## Calculated density of states near the Fermi level, formation energy and volume per atom for crystals that contain zirconium

This entry records density of states near the Fermi level, formation energy and volume per atom of 7 crystals that contain zirconium. The values were calculated with PBE, using VASP. The mean atomic mass was derived from the formula alone.

| crystal | mean atomic mass (u) | DOS within 0.2 eV of the Fermi level (states/eV per atom) | formation energy (eV/atom) | volume per atom (Å³) |
|---|---|---|---|---|
| ZrTi2Nb2N5 (R3m) | 44.3 | 0.40 | -1.4309 | 10.58 |
| Zr2VN3 (P-6m2) | 45.9 | 0.63 | -1.1646 | 11.18 |
| ZrCo3P2 (P6/mmm) | 55.0 | 0.88 | -0.7288 | 12.48 |
| ZrW3N4 (P3m1) | 87.3 | 0.60 | -0.2781 | 12.70 |
| ZrV3Si4 (Pm) | 44.5 | 0.79 | -0.4764 | 14.42 |
| Zr3GeSn2 (Cm) | 97.3 | 0.42 | -0.4570 | 22.14 |
| Zr3Se (P6_322) | 88.2 | 0.69 | -0.4145 | 23.60 |

On the whole, a higher formation energy went with a larger volume per atom in this table. ZrW3N4 and Zr3GeSn2 did not fit the tendency. ZrW3N4 had the higher formation energy, -0.2781 eV/atom against -0.4570 eV/atom, and still the smaller volume per atom, 12.70 Å³ against 22.14 Å³.

Crystals that contain nitrogen, 3 in all, averaged -0.9579 eV/atom in formation energy, against -0.5192 eV/atom for the remaining ones. Of the crystals listed, ZrW3N4 had the highest formation energy, -0.2781 eV/atom, and ZrTi2Nb2N5 the lowest formation energy, -1.4309 eV/atom.